This table holds calculated maximum atomic spin moments for 11 crystals of space group Cmm2. The calculations used r2SCAN and were run in the unnamed plane-wave code. The mean atomic mass column is derived from the formulas, not from the calculations.

```
crystal,max. spin moment of an atom (μB),mean atomic mass (u)
KEuAg5Pd5,6.8,105.21
Fe4Ni7Pt5,3.4,100.60
Mn4Ni7Pt5,3.8,100.38
KEuCu5Pd5,6.7,86.74
FeCu3Se2S2,3.0,58.57
MnCu3Se2S2,2.7,58.45
TaV2WO8,1.7,49.56
Nb2VWO8,1.6,45.72
TaNb2VO8,1.9,45.47
Nb2VMoO8,1.4,38.39
TiNb2VO8,1.8,34.38
```

In this set, KEuAg5Pd5 has the largest maximum atomic spin moment and Nb2VMoO8 the smallest maximum atomic spin moment, with values of 6.8 μB and 1.4 μB. Where the mean atomic mass is higher, the maximum atomic spin moment is mostly larger too.

Fe4Ni7Pt5 does not follow this: its mean atomic mass is higher than that of KEuCu5Pd5 (100.60 u against 86.74 u), yet its maximum atomic spin moment is smaller (3.4 μB against 6.7 μB). For the crystals that contain vanadium, 5 in all, the mean maximum atomic spin moment comes to 1.7 μB, against 4.4 μB for the remaining ones.